The table below lists the mean nearest-neighbour distance and minimum direct gap of 8 crystals of space group C2/m that contain oxygen, calculated with r2SCAN+D4 in the unnamed plane-wave code. Keep in mind that the mean atomic mass is given by the formula. It is not an output of the calculations.

```
crystal     mean nearest-neighbour distance (Å)  mean atomic mass (u)  minimum direct gap (eV)
ZnCd3O4                                  2.2337                    58                      0.3
In2O3                                    2.1310                    56                      1.4
MgZn4O5                                  2.1099                    37                      2.5
Ba2Cu2O3                                 1.9879                    64                      2.4
Li3Al2GaO6                               1.9555                    20                      6.5
Ga2O3                                    1.8571                    37                      3.1
Al2Ga2SiO8                               1.7679                    27                      4.5
H4C9N2O                                  1.2009                    10                      1.8
```

Crystals with a larger mean nearest-neighbour distance tend to have a higher mean atomic mass as well. One exception is In2O3, whose mean nearest-neighbour distance of 2.1310 Å is larger than the 1.9879 Å of Ba2Cu2O3, whilst its mean atomic mass, 56 u, is lower than 64 u. With 2.2337 Å, the mean nearest-neighbour distance of ZnCd3O4 is the largest in this table. The mean nearest-neighbour distance of H4C9N2O, 1.2009 Å, is the smallest.